# Table of mean nearest-neighbour distance and Young's modulus: crystals that contain selenium

This table holds calculated mean nearest-neighbour distance and Young's modulus for 12 crystals that contain selenium. The calculations were done in UPET at the PET-OMat-S level. Calculations of this kind do not show whether all of these crystals can be made, and some of them exist only on paper.

\begin{tabular}{lrrr}
\hline
crystal & structure & mean nearest-neighbour distance (Å) & Young's modulus (GPa) \\
\hline
Be3HgSe2S2 & R3m & 2.21 & 90 \\
TaCu3SeS3 & R3m & 2.35 & 58 \\
Mg3Zn2Se2S3 & Cm & 2.42 & 57 \\
MgZn4Se4S & R3m & 2.46 & 66 \\
Zn4TeSe2S & Ama2 & 2.46 & 68 \\
ZnCd3SeS3 & Imm2 & 2.47 & 54 \\
ZnCd5SeS5 & P31m & 2.50 & 50 \\
Li6Sb2Se3S3 & P1 & 2.50 & 40 \\
Cd3SeS2 & I-4m2 & 2.60 & 45 \\
Cd10Te3Se5S2 & Pm & 2.68 & 40 \\
Se3S & Im-3m & 2.77 & 22 \\
Sn2Pb6Se5S3 & Pm & 2.95 & 40 \\
\hline
\end{tabular}

On the whole, a larger mean nearest-neighbour distance goes together with a lower Young's modulus in this table. One exception is Zn4TeSe2S. Its mean nearest-neighbour distance is larger than that of TaCu3SeS3 (2.46 Å against 2.35 Å), and still its Young's modulus, at 68 GPa, is higher than that of TaCu3SeS3, at 58 GPa. No crystal in the table exceeds the mean nearest-neighbour distance of Sn2Pb6Se5S3, which is 2.95 Å, and none falls below that of Be3HgSe2S2, which is 2.21 Å.